# Distance to the site's neighbours, substitution energy and change in volume per atom of fluorine-doped crystals

The table below lists the distance to the site's neighbours, substitution energy and change in volume per atom of 8 fluorine-doped crystals, calculated with PBE+D3(BJ) in VASP.

```
crystal   crystal structure                                                               defect  mean distance to neighbours (Å)  substitution energy (eV)  change in volume (%)
CdH2O2                P-3m1  F-doped, −1.6% biaxial strain in the (0001) plane, cell of 30 atoms                            1.591                    -0.029                  2.47
VWO4                  P-6m2                                            F-doped, cell of 24 atoms                            2.119                     1.492                  0.56
PtRhO4                 P3m1                                            F-doped, cell of 24 atoms                            2.216                     0.489                  0.35
HfO2              CdI2 type                                            F-doped, cell of 27 atoms                            2.274                     1.682                 -2.01
HgO                    Pnma                                            F-doped, cell of 32 atoms                            2.287                    -0.774                 -1.33
NbWSe2S2              P-6m2                                            F-doped, cell of 24 atoms                            2.287                    -1.888                 -1.09
Mo2SeS3                P3m1                                            F-doped, cell of 24 atoms                            2.290                     0.041                 -0.92
AlPS4                  P222                                            F-doped, cell of 24 atoms                            2.370                    -2.022                 -1.38
```

The change in volume per atom was largest for F-doped CdH2O2 (2.47 %) and smallest for F-doped HfO2 (-2.01 %). Crystals with a larger change in volume per atom generally had a smaller distance to the site's neighbours. Against the tendency, F-doped Mo2SeS3 shows a larger change in volume per atom than F-doped HfO2 (-0.92 % vs. -2.01 %), while its distance to the site's neighbours is larger (2.290 Å vs. 2.274 Å). The energies listed were for neutral defects, referenced to the pure elements as the source and sink of atoms.